The mean nearest-neighbour distance and density of crystals of space group Amm2 that contain tin

Below are calculated values for 15 crystals of space group Amm2 that contain tin. The table gives the mean nearest-neighbour distance and density, computed with PBEsol in VASP. The mean atomic mass column is not computed. It is fixed by the chemical formula.

| crystal | mean atomic mass (u) | mean nearest-neighbour distance (Å) | density (g/cm³) |
|---|---|---|---|
| Li8SiSnO8 | 18 | 1.847 | 3.12 |
| Si3Ge4Sn | 62 | 2.423 | 4.47 |
| HfCd2Cu4SnS8 | 65 | 2.332 | 5.20 |
| Zr2SiSnO8 | 38 | 1.915 | 5.85 |
| CaCdSn2 | 97 | 3.013 | 5.93 |
| BaCdSn2 | 122 | 3.097 | 6.11 |
| SrCdSn2 | 109 | 3.071 | 6.15 |
| SrLaSn8 | 118 | 3.157 | 7.13 |
| Sn2Pb4TeSe4S | 128 | 2.945 | 7.53 |
| HgSn2PbTe3Se | 138 | 2.882 | 7.59 |
| Cr3Fe3Sn2 | 70 | 2.433 | 8.64 |
| In5Au3Sn3Sb | 137 | 2.853 | 8.90 |
| La3Rh3Sn2Sb | 121 | 2.884 | 9.01 |
| NiCu4AgSn2 | 82 | 2.631 | 9.53 |
| InAuSn | 144 | 2.836 | 9.93 |

The density and the mean atomic mass tend to rise together. A higher density usually comes with a higher mean atomic mass. An exception to the trend: Cr3Fe3Sn2 has a higher density than BaCdSn2 (8.64 g/cm³ against 6.11 g/cm³), but a lower mean atomic mass (70 u against 122 u).

The lower density of BaCdSn2 comes from the room its atoms take up. Its volume per atom is 33.087 Å³, against 13.483 Å³ for Cr3Fe3Sn2. This outweighs the higher atomic mass of BaCdSn2. The 3 crystals that contain silicon have a mean density of 4.48 g/cm³. The others have a mean of 7.64 g/cm³. The density is highest for InAuSn (9.93 g/cm³) and lowest for Li8SiSnO8 (3.12 g/cm³). Down the group, the density changes direction along the way: CaCdSn2 5.93 g/cm³, SrCdSn2 6.15 g/cm³, BaCdSn2 6.11 g/cm³.